In this round I calculated lattice parameter b and lattice parameter a for 8 crystals of space group Immm that contain palladium using the unnamed plane-wave code with r2SCAN, and I list the values here.

```
crystal   b (Å)   a (Å)
VPd2       3.77  2.7202
PdRh2      3.81  2.7250
AuPd2      3.98  2.8127
Li2PdO2    3.74  2.9913
PdW2B2     4.78  3.2208
Li2PdS2    4.63  3.5423
Li2PdSe2   4.88  3.7172
Ba2PdO3    4.10  3.8470
```

On the whole, a larger lattice parameter a is mostly found in the crystals whose lattice parameter b is larger. The trend fails for PdRh2 and Li2PdO2. PdRh2 leads in lattice parameter b, 3.81 Å to 3.74 Å, and yet its lattice parameter a of 2.7250 Å is smaller than the 2.9913 Å of Li2PdO2.

Another exception comes from PdW2B2 and Ba2PdO3. Although PdW2B2 has the larger lattice parameter b of the two (4.78 Å versus 4.10 Å), its lattice parameter a (3.2208 Å) is smaller than that of Ba2PdO3 (3.8470 Å). Of the crystals in the table, Ba2PdO3 has the largest lattice parameter a (3.8470 Å) and VPd2 the smallest lattice parameter a (2.7202 Å). The lattice parameter a grows steadily along Li2PdO2 2.9913 Å, Li2PdS2 3.5423 Å, Li2PdSe2 3.7172 Å, where one element is replaced by the next one down its group.